Distance to the site's neighbours and substitution energy in iodine-doped crystals

Listed here are 7 iodine-doped crystals with their distance to the site's neighbours and substitution energy, as calculated with PET-MAD-S 1.6+D3(BJ) in UPET 0.3.1.

| crystal | crystal structure | defect | mean distance to neighbours (Å) | substitution energy (eV) |
|---|---|---|---|---|
| Sb2Se3 | Pnma | I-doped, cell of 40 atoms | 3.167 | −0.087 |
| Sn3Se4S2 | Cm | I-doped, cell of 27 atoms | 3.044 | −0.062 |
| GeSeS | P3m1 | I-doped, cell of 27 atoms | 2.912 | 0.013 |
| Mo4Te3Se2S3 | Cm | I-doped, cell of 24 atoms | 2.772 | 0.470 |
| AgCl | rock salt | I-doped, cell of 32 atoms | 2.900 | 0.509 |
| HfS2 | CdI2 type | I-doped, +1.6% biaxial strain in the (0001) plane, cell of 27 atoms | 2.948 | 0.625 |
| ZnSe | I-4m2 | I-doped, −1% biaxial strain in the (001) plane, cell of 32 atoms | 2.748 | 0.778 |

I see a general tendency for the distance to the site's neighbours to be smaller in crystals whose substitution energy is higher. The distance to the site's neighbours of I-doped HfS2 is larger than that of I-doped Mo4Te3Se2S3 (2.948 Å against 2.772 Å), even though I-doped HfS2 has the higher substitution energy (0.625 eV against 0.470 eV). The distance to the site's neighbours ranges from 2.748 Å for I-doped ZnSe to 3.167 Å for I-doped Sb2Se3.

The defects are neutral, and their energies are for atoms exchanged with the pure elements.